**Results for crystals of space group P4/mmm: minimum direct gaps**

The following table presents the minimum direct gaps of 7 crystals of space group P4/mmm, as calculated with HSE06@PBE using GPAW. The calculations rest on crystal structures obtained beforehand by relaxation with r2SCAN. Unlike the other quantities, the mean atomic mass is determined by the formula alone and was not calculated.

```
crystal    mean atomic mass (u)  minimum direct gap (eV)
In2ICl                       98                     1.27
RbNaF2                       37                     7.09
ZrHfPb2O6                    78                     3.52
TaBrO2                       73                     3.55
KLaSn2O6                     51                     3.75
TaPbNO2                      87                     1.45
Sr2NbAlO6                    39                     3.09
```

Among the crystals in the table, RbNaF2 has the largest minimum direct gap, at 7.09 eV, and In2ICl has the smallest minimum direct gap, at 1.27 eV. Crystals with a higher mean atomic mass generally have a smaller minimum direct gap, although the relation is not strict. A counterexample is provided by TaBrO2 and Sr2NbAlO6. With a mean atomic mass of 73 u, TaBrO2 exceeds the 39 u of Sr2NbAlO6 in this respect, yet its minimum direct gap is larger: 3.55 eV, as opposed to 3.09 eV for Sr2NbAlO6.